### A look at volume per atom, band gap and maximum zone-centre phonon frequency without LO shift across crystals that contain oxygen

We calculated volume per atom, band gap and maximum zone-centre phonon frequency without LO shift for 8 crystals that contain oxygen with r2SCAN, using the unnamed code, and put the results in the table below.

| crystal | structure | volume per atom (Å³) | band gap (eV) | max. phonon at Γ, no LO shift (cm⁻¹) |
|---|---|---|---|---|
| HfGe3O8 | P-42m | 10.098 | 2.48 | 854 |
| KLaTi2O6 | P4/mmm | 11.924 | 2.27 | 746 |
| HfO2 | P4_2/mnm | 12.564 | 4.53 | 801 |
| Sr2ZrTiO6 | Amm2 | 13.311 | 3.24 | 775 |
| LaTaO4 | P2/c | 13.808 | 4.44 | 793 |
| Ta2MoO8 | Cmm2 | 13.819 | 1.62 | 969 |
| Na3VO4 | I-42m | 14.720 | 4.33 | 837 |
| CuBiO2 | R-3m | 17.201 | 0.73 | 628 |

As far as this table goes, band gap and maximum zone-centre phonon frequency without LO shift look unrelated. Ta2MoO8 has the highest maximum zone-centre phonon frequency without LO shift here, 969 cm⁻¹. At the other end is CuBiO2, with 628 cm⁻¹.